Point defects in crystals that contain nitrogen and their calculated defect formation energy and maximum shift of a host atom

Listed below are the calculated defect formation energy and maximum shift of a host atom of 10 point defects in crystals that contain nitrogen. The calculations were done with PET-OMat-S in UPET.

```
crystal    crystal structure                                               defect  defect formation energy (eV)  max. shift of a host atom (Å)
GaAlN2                    Cm           Ga vacancy (site 1 of 3), cell of 35 atoms                         7.351                            0.2
Al2GaN3                P-3m1                     N interstitial, cell of 25 atoms                         4.257                            0.6
ZrN                rock salt                     C interstitial, cell of 55 atoms                         4.092                            1.4
HfTiN2                 P-6m2                     B interstitial, cell of 37 atoms                         3.615                            0.6
HfMoN2                   P-6    Mo-on-Hf antisite (6-fold site), cell of 36 atoms                         3.156                            0.1
Zr3TiN4                Pm-3m  N vacancy (next to 2 Ti and 4 Zr), cell of 31 atoms                         3.049                            0.1
Sc8N5                   R-3m           Sc vacancy (site 1 of 4), cell of 51 atoms                         2.969                            0.1
TaMoN                 P4/nmm                         Ta vacancy, cell of 23 atoms                         2.514                            0.1
Ti2NbMoN4               P3m1    Nb-on-Ti antisite (site 1 of 2), cell of 32 atoms                         0.771                            0.0
TaN                    P-62m                          N vacancy, cell of 35 atoms                         0.574                            0.1
```

The defect formation energy ranges from 0.574 eV for the N vacancy in TaN to 7.351 eV for the Ga vacancy in GaAlN2. Looking down the table, one sees that the defect formation energy mostly follows the maximum shift of a host atom: crystals with a larger maximum shift of a host atom usually have a higher defect formation energy. A comparison of the C interstitial in ZrN with the Ga vacancy in GaAlN2 runs against this tendency: the C interstitial in ZrN has a larger maximum shift of a host atom (1.4 Å against 0.2 Å), and yet its defect formation energy, 4.092 eV, is lower than the 7.351 eV of the Ga vacancy in GaAlN2.

We consider neutral defects only, and their energies are for atoms exchanged with the pure elements.